## Interlayer binding energy and mean nearest-neighbour distance computed for a set of sheets that contain bismuth

Listed below are 8 sheets that contain bismuth with their interlayer binding energy and mean nearest-neighbour distance, all calculated with PET-OMat-S+D3(BJ) using UPET 0.3.1.

| crystal | form | binding energy of the two layers (J/m²) | mean nearest-neighbour distance (Å) |
|---|---|---|---|
| BiAsTeSe2 | parallel, Te over Bi | 0.380 | 2.832 |
| BiSbSe3 | turned 180°, Se over Sb | 0.341 | 2.858 |
| BiSbTeSe2 | parallel, Se over Te | 0.358 | 2.904 |
| Bi2TeSe2 | parallel, Se over Se | 0.178 | 2.943 |
| MnBi2Te4 | parallel, Te over Te | 0.213 | 2.973 |
| Bi2Te3 | parallel, Te over Te | 0.200 | 3.091 |
| Bi2Se2S | parallel, Se over Bi | 0.318 | 2.874 |
| Bi2Se3 | parallel, Se over a deeper Se | 0.350 | 2.902 |

Of all entries, BiAsTeSe2 has the highest interlayer binding energy (0.380 J/m²) and Bi2TeSe2 the lowest interlayer binding energy (0.178 J/m²). Crystals with a larger mean nearest-neighbour distance tend to have a lower interlayer binding energy. An exception appears when BiSbTeSe2 is compared with BiSbSe3. With a mean nearest-neighbour distance of 2.904 Å against 2.858 Å, BiSbTeSe2 has the larger mean nearest-neighbour distance, while its interlayer binding energy (0.358 J/m²) is higher than that of BiSbSe3 (0.341 J/m²).